In the following table you will find 9 crystals that contain hafnium together with their mean nearest-neighbour distance, density of states near the Fermi level and density. All of these numbers were calculated with WC in SIESTA 5.4.2.

\begin{tabular}{lrrr}
\hline
crystal & mean nearest-neighbour distance (Å) & DOS within 0.2 eV of the Fermi level (states/eV per atom) & density (g/cm³) \\
\hline
HfSiGe (C2/c) & 2.6684 & 0.3 & 9.273 \\
HfTi3Si4 (Pmmm) & 2.6288 & 0.5 & 5.997 \\
Hf4Sn2CN (P-3m1) & 2.4497 & 0.4 & 12.096 \\
ZrHfSi2 (P2\_1/m) & 2.5860 & 0.2 & 7.909 \\
HfNiSi2 (Pmn2\_1) & 2.4457 & 0.3 & 8.767 \\
Zr2HfN3 (P-3m1) & 2.2589 & 0.3 & 9.476 \\
HfTi3N4 (Pm-3m) & 2.1540 & 0.4 & 7.853 \\
Hf2MoN3 (P-3m1) & 2.2096 & 0.4 & 12.476 \\
Zr3HfN4 (Pm-3m) & 2.2768 & 0.3 & 8.938 \\
\hline
\end{tabular}

I find the highest density for Hf2MoN3, 12.476 g/cm³, and the lowest for HfTi3Si4, 5.997 g/cm³. The mean nearest-neighbour distance and the density do not appear to be related in any clear way here.